Listed here are 15 crystals of three elements together with their band gap, elastic constant C13 and Young's modulus, each obtained from a PBEsol calculation in VASP.

| crystal | structure | band gap (eV) | C13 (GPa) | Young's modulus (GPa) |
|---|---|---|---|---|
| Rb4HgP2 | R-3m | 0.8 | 7.7 | 19.85 |
| BaLi4P2 | I4_1/amd | 1.1 | 13.1 | 26.45 |
| LiTaO3 | R-3 | 4.4 | 20.2 | 99.80 |
| Mg3Se2S | P3m1 | 2.6 | 34.9 | 43.42 |
| In4SbAs3 | I-42m | 0.0 | 41.2 | 63.79 |
| TaNbSi2 | P4/mmm | 0.0 | 48.5 | 174.51 |
| CaHfS3 | P3m1 | 1.1 | 55.6 | 63.19 |
| LiLa2Rh2 | P4/mbm | 0.0 | 63.5 | 42.90 |
| AlGaAu | P4mm | 0.0 | 79.2 | 75.42 |
| SrGa2Au3 | P6/mmm | 0.0 | 79.9 | 79.23 |
| YIn5N6 | P-3m1 | 0.4 | 94.8 | 249.21 |
| Al2PN | P-4m2 | 0.0 | 101.7 | 153.68 |
| Sc3InN4 | I4/mmm | 0.5 | 122.2 | 339.08 |
| Al2InN3 | I4/mmm | 2.1 | 152.6 | 361.41 |
| AlWN2 | P3m1 | 0.0 | 163.4 | 272.33 |

The elastic constant C13 ranges from 7.7 GPa for Rb4HgP2 to 163.4 GPa for AlWN2. Crystals with a higher Young's modulus mostly also have a higher elastic constant C13. Not every pair follows the pattern. For LiTaO3 and LiLa2Rh2, the Young's moduli are 99.80 GPa and 42.90 GPa, so LiTaO3 has the higher Young's modulus, yet the elastic constants C13 are 20.2 GPa and 63.5 GPa, and the elastic constant C13 of LiTaO3 is the lower one. TaNbSi2 and AlGaAu form a further exception. The Young's modulus of TaNbSi2 is higher (174.51 GPa versus 75.42 GPa), while its elastic constant C13 (48.5 GPa) is lower than that of AlGaAu (79.2 GPa).